# Crystals that contain mercury, calculated bulk modulus, Young's modulus and band gap

We calculated the bulk modulus, Young's modulus and band gap of 6 crystals that contain mercury with HSE06, using the unnamed code. The results are collected in the table.

```json
[
  {"crystal": "MgHgO2", "structure": "R-3m", "bulk modulus (GPa)": 103, "Young's modulus (GPa)": 84, "band gap (eV)": 3.290},
  {"crystal": "CaMg2Hg3O6", "structure": "C2/m", "bulk modulus (GPa)": 90, "Young's modulus (GPa)": 75, "band gap (eV)": 3.482},
  {"crystal": "Ca2MgHg3O6", "structure": "C2/m", "bulk modulus (GPa)": 80, "Young's modulus (GPa)": 64, "band gap (eV)": 3.682},
  {"crystal": "CaHgO2", "structure": "R-3m", "bulk modulus (GPa)": 73, "Young's modulus (GPa)": 56, "band gap (eV)": 3.897},
  {"crystal": "MgHgTe2", "structure": "I-42d", "bulk modulus (GPa)": 39, "Young's modulus (GPa)": 38, "band gap (eV)": 1.576},
  {"crystal": "Al2HgTe4", "structure": "P-42m", "bulk modulus (GPa)": 33, "Young's modulus (GPa)": 45, "band gap (eV)": 1.533}
]
```

There was a general trend in the table for the bulk modulus to be higher when the Young's modulus was higher. The trend did not hold for Al2HgTe4 and MgHgTe2: Al2HgTe4 had the higher Young's modulus (45 GPa, against 38 GPa for MgHgTe2), but its bulk modulus, 33 GPa, was lower than that of MgHgTe2, 39 GPa. The highest bulk modulus in the table was found for MgHgO2, at 103 GPa. The lowest bulk modulus was that of Al2HgTe4, at 33 GPa.